# Crystals of space group R3m and their calculated density of states near the Fermi level, density, mean nearest-neighbour distance and Fermi velocity

The density of states near the Fermi level, density, mean nearest-neighbour distance and Fermi velocity of 15 crystals of space group R3m, calculated at the rev-vdW-DF2 level with VASP, are listed in the table.

```
crystal  DOS within 0.2 eV of the Fermi level (states/eV per atom)  density (g/cm³)  mean nearest-neighbour distance (Å)  mean Fermi velocity (×10⁵ m/s)
Mn2AsBr                                                        0.5             5.17                                 2.48                            2.45
SiSn2Pb                                                        0.2             5.89                                 2.76                            6.02
ZrSiSnC                                                        0.5             5.91                                 2.23                            3.72
SiPbAsP                                                        0.3             6.03                                 2.44                           10.04
InBSbAs                                                        0.4             6.21                                 2.31                            8.14
ZnTe2C                                                         0.4             6.26                                 2.25                            4.72
VGaGe2                                                         0.7             6.53                                 2.72                            4.48
Ni2AsI                                                         1.1             6.62                                 2.38                            2.61
NbTe2                                                          0.9             7.28                                 2.80                            2.49
GePbBi2                                                        0.5             8.43                                 2.92                            7.16
InAuIN                                                         0.3             8.72                                 2.53                            2.62
NiPtTeS                                                        0.7             8.74                                 2.39                            4.59
ReTe2                                                          0.8             9.39                                 2.70                            2.54
TiTaCN                                                         0.3            10.17                                 2.16                            6.56
TiWCN                                                          0.4            10.64                                 2.13                            5.97
```

Within this table, the mean nearest-neighbour distance shows no systematic dependence on the density of states near the Fermi level. The mean nearest-neighbour distances range from 2.13 Å for TiWCN to 2.92 Å for GePbBi2.